The table below lists mean nearest-neighbour distance and density of states near the Fermi level for 17 crystals of three elements. All values were calculated with PBE in Quantum ESPRESSO.

```
crystal	mean nearest-neighbour distance (Å)	DOS within 0.2 eV of the Fermi level (states/eV per atom)
Ti2ZnN2 (P4mm)	1.992	0.506
ZnNi3B (Pm-3m)	2.064	0.713
V8CN (P4/mmm)	2.131	1.290
TiWN2 (R-3m)	2.131	0.541
Ga3As2N (Imm2)	2.162	0.034
Hf3TiN4 (R-3m)	2.231	0.326
ZrMoN2 (Pnnm)	2.243	0.467
AlNi2As (Pmc2_1)	2.368	0.383
CoIr2Si6 (I4/mmm)	2.400	0.357
AlCo2Ni (P-6m2)	2.482	1.131
HfPtSi2 (Pmn2_1)	2.597	0.302
Al2CoAg (R3m)	2.607	0.771
LiGa2Ru (Heusler)	2.628	0.427
AlCu2Au (F-43m)	2.640	0.270
Zn5Te4S (I4/mmm)	2.659	0.293
TiAlSb2 (P-4m2)	2.715	0.932
Zr2InS3 (P-3m1)	2.728	0.493
```

There is no clear trend between the density of states near the Fermi level and the mean nearest-neighbour distance here. The density of states near the Fermi level of V8CN is the highest in the set (1.290 states/eV per atom). The density of states near the Fermi level of Ga3As2N is the lowest (0.034 states/eV per atom).